The degree of spin polarisation near the Fermi level and maximum atomic spin moment of crystals that contain manganese

For 17 crystals that contain manganese we compute the degree of spin polarisation near the Fermi level and maximum atomic spin moment with PBEsol, using CP2K, and collect the results in the table below. All structures enter these calculations after a prior relaxation with PBE.

```
crystal      structure  degree of spin polarisation (%)  max. spin moment of an atom (μB)
MnCrTe2            R3m                             97.5                               4.9
MnCu2SnTe4       I-42m                              1.6                               4.7
MnCu2SnS4        I-42m                             18.1                               4.6
MnCuSe2           R-3m                             93.6                               4.4
MnCuS2            R-3m                             98.4                               4.3
MnFe2Pt3        P4/mmm                             38.2                               4.0
Sc2MnBiO6           R3                            100.0                               3.9
Cs2MnTlF6        Fm-3m                            100.0                               3.9
La2MnAlO6          R-3                            100.0                               3.8
Sc3Mn3Sn2        P-6m2                             39.3                               3.7
MnFe4Co3Pt2         Pm                             38.7                               3.6
Mg2MnB6           C2/m                              5.3                               3.1
MnGeN2            P3m1                              1.0                               3.0
MnGa            P4/mmm                             30.6                               2.8
MnMoN            I-4m2                             25.9                               2.7
MnAlFeSb          P2_1                             44.8                               2.6
Mn2WB4            Immm                             34.8                               1.9
```

Knowing the maximum atomic spin moment of a crystal in this table tells little about its degree of spin polarisation near the Fermi level. The 3 crystals that contain tin have a mean degree of spin polarisation near the Fermi level of 19.7 %, the others one of 57.8 %.